The table below lists the calculated volume per atom, Young's modulus and bulk modulus of 14 crystals of three elements. All values were obtained with PET-MAD-S 1.6 in UPET.

```
crystal           volume per atom (Å³)  Young's modulus (GPa)  bulk modulus (GPa)
In8AsP7 (Cm)                    26.047                     76               63.44
TiMoN2 (Pnnm)                    9.939                    387              254.40
Na2In2S3 (C2/m)                 24.588                     42               32.67
NbMo3As4 (Pm)                   16.754                    192              145.88
HfWC2 (P4/mmm)                  11.146                    389              295.26
VMoGe4 (P2_1/m)                 15.320                    267              150.58
Ta4RuOs3 (C2)                   15.979                    240              203.86
Ga3SbN4 (Pm)                    12.891                    134              123.56
Si3Ge5C2 (Cm)                   16.947                    172              105.99
Hf5TiSi4 (P4/m)                 17.515                    228              128.07
TiTa2Si6 (C222)                 14.100                    311              154.78
Cu12Sn3Sb (Fmm2)                14.148                     98              108.02
BaMg2Pb (P4/mmm)                31.978                     35               27.48
Sr3CdF8 (Pm-3m)                 15.355                     84               80.89
```

As a rule, though not without exceptions, the Young's modulus rises with the bulk modulus. One departure from the rule concerns NbMo3As4 and Hf5TiSi4. Although NbMo3As4 has the higher bulk modulus (145.88 GPa, compared with 128.07 GPa), its Young's modulus of 192 GPa is lower than the 228 GPa of Hf5TiSi4.